### Computed density, density of states near the Fermi level and Fermi velocity across crystals that contain ruthenium

This entry collects 6 crystals that contain ruthenium. For each one, the density, density of states near the Fermi level and Fermi velocity were calculated with PBE+D3(BJ), and the runs were done in the unnamed code.

```
crystal   structure  density (g/cm³)  DOS within 0.2 eV of the Fermi level (states/eV per atom)  mean Fermi velocity (×10⁵ m/s)
AgRu3    Cu3Au type           11.947                                                        1.4                           3.582
RuSe2     CdI2 type            7.618                                                        1.2                           2.911
PdRu3    Cu3Au type           12.387                                                        1.2                           5.106
NbRu3    Cu3Au type           11.449                                                        1.1                           4.951
RhRu3    Cu3Au type           12.473                                                        1.0                           6.200
IrRu3    Cu3Au type           15.071                                                        0.9                           6.612
```

The density spans a range from 7.618 g/cm³ for RuSe2 up to 15.071 g/cm³ for IrRu3, which mark the lowest and highest values in the set. Crystals with a higher Fermi velocity tend to have a higher density as well, though the trend has exceptions. Compare NbRu3 with AgRu3. The Fermi velocity is 4.951 ×10⁵ m/s for NbRu3 and 3.582 ×10⁵ m/s for AgRu3, so NbRu3 has the higher Fermi velocity. Even so, its density is lower: 11.449 g/cm³ against 11.947 g/cm³.